**Survey of density, formation energy and mean nearest-neighbour distance across crystals of space group Pm**

This table gives the density, formation energy and mean nearest-neighbour distance of 12 crystals of space group Pm. The values are results of calculations with PBE in VASP 6.6.1. The column for mean atomic mass is taken from the formula alone, not from the calculations.

```
crystal        density (g/cm³)  mean atomic mass (u)  formation energy (eV/atom)  mean nearest-neighbour distance (Å)
Si5GeP2N6                  3.1                    26                     -0.5193                                1.824
Si3Ge2SnN8                 4.5                    33                     -0.4149                                1.792
Si5Ge2C                    3.4                    37                      0.2769                                2.193
Hf4TeS3O20                 4.5                    45                     -2.1848                                1.668
CoNi2PdSi2Ge2              7.4                    61                     -0.4006                                2.336
ScNbNi2                    6.9                    64                     -0.2972                                2.620
HfTiTa2Si8                 7.4                    68                     -0.4107                                2.533
CdHg3Sb4S8Cl4              5.3                    80                     -0.3989                                2.547
Ga4In2Sb3As2P              5.2                    88                     -0.1873                                2.565
Zn3PbTeSe2S                5.4                    90                     -0.5121                                2.521
Ga3In3Te5Se                6.3                   106                     -0.2627                                2.950
Ta4Ge3C                   12.0                   119                      0.1780                                2.367
```

At the top of the range lies Ta4Ge3C, with a density of 12.0 g/cm³. At the bottom lies Si5GeP2N6, with 3.1 g/cm³. The density and the mean atomic mass tend to rise together. Where the density is higher, the mean atomic mass is mostly higher too. CoNi2PdSi2Ge2 is an exception. Its density is higher than that of Ga4In2Sb3As2P (7.4 g/cm³ against 5.2 g/cm³). Yet its mean atomic mass, 61 u, is lower than that of Ga4In2Sb3As2P, 88 u. For Ga4In2Sb3As2P, the volume per atom is 28.2 Å³. For CoNi2PdSi2Ge2, it is 13.6 Å³. This difference outweighs the heavier atoms of Ga4In2Sb3As2P. As a result, Ga4In2Sb3As2P is the less dense crystal. It is usual for PBE to give slightly larger volumes than measured, and thus slightly lower densities.